### Data brief on crystals that contain gallium: minimum direct gaps

I ran sX-LDA calculations in VASP 6.6.1 on 12 crystals that contain gallium, and the table below collects their minimum direct gaps. Structures had been relaxed with r2SCAN prior to these runs. The mean atomic mass needs no calculation. It is fixed by the formula.

| crystal | minimum direct gap (eV) | mean atomic mass (u) |
|---|---|---|
| VGa3O7 (R3m) | 4.99 | 33.83 |
| GaAlP2 (R3m) | 2.34 | 39.66 |
| GaAlP2 (P-4m2) | 1.94 | 39.66 |
| GaAlP2 (I-42d) | 1.90 | 39.66 |
| Ga2Se3 (Cc) | 1.77 | 75.27 |
| AlGa2In2P5 (R3m) | 1.29 | 55.09 |
| AlGa2In2As5 (I-4m2) | 0.77 | 77.07 |
| GaB2SbP2 (P3m1) | 0.77 | 45.84 |
| Ga3SbAsP (Imm2) | 0.70 | 72.80 |
| AlGa2In2As5 (R3m) | 0.43 | 77.07 |
| GaSb (zinc blende) | 0.41 | 95.74 |
| AlGa2In2Sb5 (I-4m2) | 0.33 | 100.49 |

I see a tendency for a larger minimum direct gap to go with a lower mean atomic mass. It is not without exceptions. Ga2Se3 and GaB2SbP2 do not fit the tendency. With 1.77 eV against 0.77 eV, Ga2Se3 has the larger minimum direct gap, while its mean atomic mass of 75.27 u is higher than the 45.84 u of GaB2SbP2. For the 4 entries that contain antimony, the mean minimum direct gap comes to 0.55 eV. For the others it is 1.93 eV.